Computed mean nearest-neighbour distance, electron affinity and minimum direct gap of films that contain germanium

Here are the mean nearest-neighbour distance, electron affinity and minimum direct gap for 10 films that contain germanium. All values were calculated with PBE, using GPAW 26.7.0.

```
crystal,crystal structure,film,mean nearest-neighbour distance (Å),electron affinity (eV),minimum direct gap (eV)
GeO2(0001),P3_121,5.8 Å,1.73,6.27,1.91
AuGe2SbTe5(11-20),P3m1,4.2 Å,2.72,4.00,0.39
GeSnO4(100),P-42_1m,7.0 Å,1.91,6.30,1.71
SiGeO4(001),P2/c,4.7 Å,1.66,4.26,3.58
SrMoGeO6(11-20),P312,10.3 Å,1.88,4.92,2.18
Si2GeC(100),Pmn2_1,6.9 Å,1.99,4.44,0.76
Ge3C(11-20),R3m,3.7 Å,2.03,4.06,0.71
SiGe2Pb(11-20),R3m,4.2 Å,2.50,4.31,0.64
GeTe(11-20),R3m,12.7 Å,2.81,4.10,0.75
CsGeBr2Cl(010),Cm,12.0 Å,2.72,3.25,2.61
```

GeSnO4(100) has the largest electron affinity in the table, 6.30 eV, and CsGeBr2Cl(010) the smallest, 3.25 eV. Looking down the columns, the crystals with the larger mean nearest-neighbour distance usually have the smaller electron affinity. GeSnO4(100) and SiGeO4(001) go against this. The mean nearest-neighbour distance of GeSnO4(100) is larger (1.91 Å against 1.66 Å), but its electron affinity is larger than that of SiGeO4(001) (6.30 eV against 4.26 eV). If you separate the 4 crystals that contain oxygen from the others, the mean electron affinity comes to 5.44 eV for them and 4.03 eV for the rest.